Films with (11-20) faces that contain oxygen compared by ionisation energy, minimum direct gap and electron affinity

None of the numbers in this table were measured. They are the ionisation energy, minimum direct gap and electron affinity of 10 films with (11-20) faces that contain oxygen, computed with LDA in CP2K 2026.2. The atomic positions and cell shapes come from an earlier relaxation with PBEsol, a different method from the one used for the values themselves.

| crystal | crystal structure | film | ionisation energy (eV) | minimum direct gap (eV) | electron affinity (eV) |
|---|---|---|---|---|---|
| ScAlO3(11-20) | R3c | 10.1 Å | 6.968 | 3.79 | 3.2 |
| YAlO3(11-20) | R-3c | 7.9 Å | 6.826 | 3.91 | 2.9 |
| YScO3(11-20) | R3c | 8.3 Å | 6.280 | 3.53 | 2.8 |
| ZnCdO2(11-20) | P3m1 | 10.1 Å | 6.115 | 0.63 | 5.5 |
| ScZnInO4(11-20) | R3m | 8.5 Å | 5.725 | 1.82 | 3.9 |
| AlAgO2(11-20) | R-3m | 7.2 Å | 5.494 | 1.41 | 4.1 |
| Sc2SeSO(11-20) | P6_3mc | 7.1 Å | 5.174 | 1.83 | 3.6 |
| Mg3ZnO4(11-20) | R-3m | 6.0 Å | 5.069 | 1.29 | 3.8 |
| GaInCu2O4(11-20) | P-3m1 | 4.7 Å | 5.044 | 0.29 | 4.8 |
| InCuO2(11-20) | P6_3/mmc | 5.0 Å | 4.998 | 0.28 | 4.7 |

The minimum direct gap and the electron affinity are broadly linked in an inverse way, in that crystals with a larger minimum direct gap mostly show a smaller electron affinity. One exception is ZnCdO2(11-20). Its minimum direct gap of 0.63 eV is larger than the 0.28 eV of InCuO2(11-20), but its electron affinity, at 5.5 eV, is larger than that of InCuO2(11-20), at 4.7 eV.